Table of density of states near the Fermi level, distance to the site's neighbours and change in volume per atom for point defects in crystals that contain niobium

This table holds calculated values of the density of states near the Fermi level, distance to the site's neighbours and change in volume per atom for 14 point defects in crystals that contain niobium. The calculations were done in VASP at the PBEsol level.

\begin{tabular}{lrrrrr}
\hline
crystal & crystal structure & defect & DOS within 0.4 eV of the Fermi level (states/eV per atom) & mean distance to neighbours (Å) & change in volume (\%) \\
\hline
TaNbSi2 & Pmm2 & 25\% Ga & 0.420 & 2.854 & 1.2 \\
Nb3Au & Pm-3n & Ni-doped, cell of 32 atoms & 1.150 & 2.817 & -0.9 \\
TiNbCo4 & F-43m & Hf-doped, cell of 24 atoms & 1.416 & 2.796 & 0.8 \\
NbMo & Cmm2 & 16.7\% W & 0.637 & 2.742 & -0.7 \\
TaNbRu2 & P4/mmm & W-doped, cell of 32 atoms & 0.858 & 2.642 & -0.2 \\
Nb4AsP3 & Pmm2 & 12.5\% Zr, −2\% biaxial strain in the (001) plane & 0.435 & 2.582 & 1.7 \\
Ti2NbCN2 & Imm2 & 10\% P & 0.398 & 2.337 & 3.8 \\
HfNbCN & R3m & B-doped, +1.5\% biaxial strain in the (0001) plane, cell of 28 atoms & 0.326 & 2.267 & 0.4 \\
HfNbWC3 & P3m1 & 16.7\% N & 0.340 & 2.264 & -0.4 \\
TaNb2CN2 & Imm2 & 10\% Hf, +1.5\% biaxial strain in the (001) plane & 0.370 & 2.226 & 0.2 \\
Nb2AsC & P6\_3/mmc & 25\% N & 0.388 & 2.184 & -0.4 \\
Nb2SnC & P6\_3/mmc & 12.5\% N & 0.490 & 2.172 & -0.2 \\
Ta2NbN3 & P3 & W-doped, cell of 36 atoms & 0.156 & 2.007 & -0.2 \\
BaSrNb2O6 & P4/mmm & 8.33\% N & 0.217 & 1.980 & 0.1 \\
\hline
\end{tabular}

Among these crystals, Ti2NbCN2 with 10% P has the largest change in volume per atom, at 3.8 %, and Ni-doped Nb3Au the smallest change in volume per atom, at -0.9 %. If we compare the distance to the site's neighbours with the change in volume per atom, no consistent pattern appears for these crystals.